Computed with PBEsol (VASP): density and mean nearest-neighbour distance for 12 crystals of four elements. Some of these crystals exist only on paper, and calculations of this kind can't show which of them can be made.

```
crystal               density (g/cm³)  mean nearest-neighbour distance (Å)
ZnGaCuSe3 (Cm)                  5.514                                2.390
TiNiSiGe (Pmn2_1)               6.407                                2.409
La4Se3SO4 (Cm)                  6.177                                2.361
SrCaPI (P4/mmm)                 3.953                                3.059
Al2Ga2Bi2S9 (Pbam)              4.372                                2.334
Sr3Cr2Br2O5 (I4/mmm)            5.163                                2.286
KCrP2O7 (C2)                    2.679                                1.681
Ni4PdPt3Si8 (Pm)                8.929                                2.330
V2NiPdSi2 (R3m)                 6.152                                2.361
Sc2NiBiO6 (R3)                  6.473                                2.027
ZrHf3C2N2 (I4/mmm)             11.851                                2.274
MgZn4CdO6 (P3)                  5.474                                1.983
```

There is no clear relation between the density and the mean nearest-neighbour distance in this table. The density ranges from 2.679 g/cm³ for KCrP2O7 to 11.851 g/cm³ for ZrHf3C2N2.